## On the change in volume per atom, substitution energy and distance to the site's neighbours of point defects in crystals that contain tellurium

In the table that follows, 11 point defects in crystals that contain tellurium are listed together with their change in volume per atom, substitution energy and distance to the site's neighbours. These values were not measured but calculated, with SevenNet-0+D3(BJ) in SevenNet.

```
crystal	crystal structure	defect	change in volume (%)	substitution energy (eV)	mean distance to neighbours (Å)
Sb2TeSe2	R3m	P-doped, cell of 35 atoms	-1.048	0.8	2.86
Ga2TeSe	P-6m2	P-doped, cell of 32 atoms	-1.666	0.5	2.35
As2Te3	R-3m	Pb-doped, cell of 35 atoms	1.575	-0.2	3.12
GaInTeSe	R3m	I-doped, +1% biaxial strain in the (0001) plane, cell of 28 atoms	1.775	-0.2	2.89
Te	C2	As-doped, +1.5% biaxial strain in the (11-20) plane, cell of 24 atoms	-0.413	0.2	2.98
Sb4Te5Se	R3m	As-doped, cell of 40 atoms	-0.460	0.7	2.82
Bi3SbTe5Se	P1	Pb-doped, cell of 30 atoms	0.085	-0.1	3.16
ZnCdTe2	P3m1	Li-doped, cell of 36 atoms	-0.058	-0.8	2.67
CrSiTe3	R-3	B-doped, cell of 30 atoms	-2.058	0.6	2.18
Bi2Te2S	R-3m	Sb-doped, cell of 35 atoms	-0.388	0.3	2.98
Mo4TeSe4S3	Pm	P-doped, cell of 24 atoms	-0.970	0.6	2.44
```

The highest substitution energy in the table was that of P-doped Sb2TeSe2, 0.8 eV, and the lowest was that of Li-doped ZnCdTe2, -0.8 eV. The substitution energy and the change in volume per atom largely ran against each other: a higher substitution energy usually came with a smaller change in volume per atom. This did not hold for As-doped Sb4Te5Se and P-doped Ga2TeSe. The substitution energy of As-doped Sb4Te5Se was higher (0.7 eV against 0.5 eV), while its change in volume per atom was larger (-0.460 % against -1.666 %).

The defects were neutral, and their energies referred to atoms exchanged with the pure elements.